### Calculated minimum direct gaps for crystals of space group Amm2 that contain oxygen

For 10 crystals of space group Amm2 that contain oxygen, the minimum direct gaps were computed at the r2SCAN level with GPAW. The table gives the results. The mean atomic mass column is computed from the chemical formula alone.

\begin{tabular}{lrr}
\hline
crystal & mean atomic mass (u) & minimum direct gap (eV) \\
\hline
MgSiP2O8 & 20 & 4.58 \\
TiGeO3 & 34 & 2.53 \\
Ba2SrTi3O9 & 43 & 2.79 \\
KLaZr2O6 & 46 & 4.03 \\
CsLuTi2O6 & 50 & 3.40 \\
BaSrZr2O6 & 50 & 4.10 \\
HfTiSn2O6 & 56 & 2.22 \\
LuHfAlO5 & 58 & 4.12 \\
Ba3SrSn2O8 & 62 & 3.44 \\
Hf2SnPbO6 & 78 & 2.82 \\
\hline
\end{tabular}

The minimum direct gap is largest for MgSiP2O8 at 4.58 eV and smallest for HfTiSn2O6 at 2.22 eV. In these data, the mean atomic mass does not follow the minimum direct gap in any clear way. The 4 crystals that contain titanium have a mean minimum direct gap of 2.73 eV, the others one of 3.85 eV. Ba2SrTi3O9 and Hf2SnPbO6 have nearly the same minimum direct gap, 2.79 eV and 2.82 eV, but clearly different mean atomic masses, 43 u and 78 u. Calculations of this kind do not show whether all of these crystals can be made. Some exist only on paper.